Calculations with PET-OMat-S in UPET were carried out for 8 crystals that contain selenium. The table gives the resulting Young's modulus and formation energy.

```
crystal              Young's modulus (GPa)  formation energy (eV/atom)
Cd12TeSe9S2 (Cm)                     41.54                      -0.610
Zn4Cd4TeSeS6 (Fmm2)                  58.73                      -0.657
Ba2CuMoSe6 (I4/m)                    42.44                      -0.871
ZnCd2HgSe4 (Cm)                      46.03                      -0.526
Zn5Te3Se2 (R3m)                      57.83                      -0.546
MgZnSe2 (I-42d)                      55.57                      -0.973
LiNiSeS (P3m1)                       79.10                      -0.612
MgCd4Te4Se (R3m)                     34.37                      -0.569
```

For these crystals, knowing the Young's modulus gives little indication of the formation energy.